Each row gives maximum gap near the Fermi level and substitution energy for one of 10 point defects in crystals that contain oxygen. The numbers were calculated with PBEsol, using GPAW.

```
crystal	crystal structure	defect	max. gap near the Fermi level (eV)	substitution energy (eV)
Zr2HfTiO8	I-4	Y-doped, cell of 48 atoms	3.416	2.3
TaNbO5	Pmc2_1	Mo-doped, cell of 28 atoms	2.149	3.5
SrTiO3	I4/mcm	Sc-doped, cell of 40 atoms	2.054	1.7
Mg5ZnO6	Cmmm	Bi-doped, cell of 24 atoms	1.886	7.7
Mg3ZnO4	Pmm2	F-doped, cell of 32 atoms	1.749	0.7
Na3SbO3	I-43m	P-doped, cell of 28 atoms	1.463	5.1
MgZnO2	R3m	Y-doped, cell of 32 atoms	1.149	-0.6
Au2O3	Fdd2	N-doped, cell of 30 atoms	0.853	3.0
RbKSn2O3	R-3m	In-doped, cell of 28 atoms	0.747	1.2
GeSnO4	Cmmm	Cl-doped, cell of 24 atoms	0.369	3.3
```

We see no clear pattern between substitution energy and maximum gap near the Fermi level in this set. Y-doped Zr2HfTiO8 has the largest maximum gap near the Fermi level here (3.416 eV). Cl-doped GeSnO4 has the smallest (0.369 eV). The defects are neutral. Their energies are for atoms exchanged with the pure elements.